**Crystals of space group Cmcm compared by volume per atom and density**

Values of volume per atom and density were computed with PBEsol in VASP for 15 crystals of space group Cmcm. They are listed below.

```
crystal   volume per atom (Å³)  density (g/cm³)
TiTa2                    17.19           13.194
Cu3Ag3Pt                 14.16           11.884
Lu3NbO7                  12.36            8.912
Cu                       11.92            8.855
LiBi2                    26.71            8.804
Ag2AuBr3                 23.66            7.632
NiC                       7.96            7.375
BaNiO2                   15.26            6.202
FeAsO4                   11.63            4.634
NiCN2                     9.22            4.446
LiI                      29.54            3.761
MgAl2Cu                  16.20            3.635
Al2SiO5                   9.30            3.616
TiSiO4                   10.93            3.545
Al6Ni                    15.15            3.454
```

LiI has the largest volume per atom (29.54 Å³) and NiC the smallest (7.96 Å³). Comparing the density with the volume per atom for these crystals gives no clear relation. Density is calculated as mean atomic mass over volume per atom. If the mass is given in u and the volume in Å³, multiplying by 1.6605 gives the density in g/cm³. Lu3NbO7 and LiBi2 differ little in density (8.912 g/cm³ against 8.804 g/cm³) but clearly in volume per atom (12.36 Å³ against 26.71 Å³).